**Sheets that contain tellurium: electron affinity and minimum direct gap**

Using VASP with PBE, the electron affinity and minimum direct gap were calculated for 12 sheets that contain tellurium. The table shows the results.

```
crystal        electron affinity (eV)  minimum direct gap (eV)
Sc2Bi2Te2SeS3                    5.13                      0.9
Zr3TeS5                          5.09                      1.2
Bi3SbTe3Se3                      4.86                      0.9
ZrHfTe2Se2                       4.80                      0.2
Sc2Sb2Te3SeS2                    4.65                      1.3
Bi6Te6Se2S                       4.59                      1.3
PbBi2Te4                         4.44                      1.3
Ga2In2TeS3                       4.42                      1.1
ScSb3Te6                         4.42                      1.1
ZnTe                             4.40                      0.8
Ge4Te3Se                         3.44                      0.9
BTeCl                            3.32                      2.3
```

- No clear connection between minimum direct gap and electron affinity appears among the crystals listed.
- A mean electron affinity of 4.78 eV is found for the 5 crystals that contain sulfur, and one of 4.24 eV for the others.
- At the top of the range of electron affinity is Sc2Bi2Te2SeS3 with 5.13 eV. At the bottom is BTeCl with 3.32 eV.